For 8 crystals that contain selenium, the effective hole mass and effective electron mass were computed with WC, using FLEUR. The results are given in the table. Structural relaxation was done beforehand with PBE+D3(BJ). Keep in mind that the mean atomic mass is taken from the formula and is not an outcome of the calculations.

\begin{tabular}{lrrrr}
\hline
crystal & structure & hole mass (mₑ) & electron mass (mₑ) & mean atomic mass (u) \\
\hline
Mo2SeS3 & P3m1 & 0.778 & 0.556 & 61.18 \\
MoTeSe & R3m & 1.051 & 0.484 & 100.84 \\
MoTeSe & P6\_3mc & 1.104 & 0.480 & 100.84 \\
Sn3Se5S & R3 & 0.580 & 0.265 & 87.01 \\
InSe & C2/m & 0.247 & 0.197 & 96.90 \\
GaInSeS & R3m & 0.250 & 0.116 & 73.89 \\
In2SeS & R3m & 0.135 & 0.081 & 85.17 \\
In4Se3S & P3m1 & 0.141 & 0.080 & 91.03 \\
\hline
\end{tabular}

The effective electron mass and the effective hole mass tend to go together in this table: a larger effective electron mass usually comes with a larger effective hole mass. Compare Mo2SeS3 with MoTeSe (P6_3mc). Although Mo2SeS3 has the larger effective electron mass (0.556 mₑ versus 0.480 mₑ), its effective hole mass of 0.778 mₑ is smaller than the 1.104 mₑ of MoTeSe (P6_3mc).

Averaged over the 3 crystals that contain molybdenum, the effective hole mass is 0.978 mₑ. For the remaining crystals the mean is 0.271 mₑ. The effective hole mass ranges from 0.135 mₑ for In2SeS to 1.104 mₑ for MoTeSe (P6_3mc).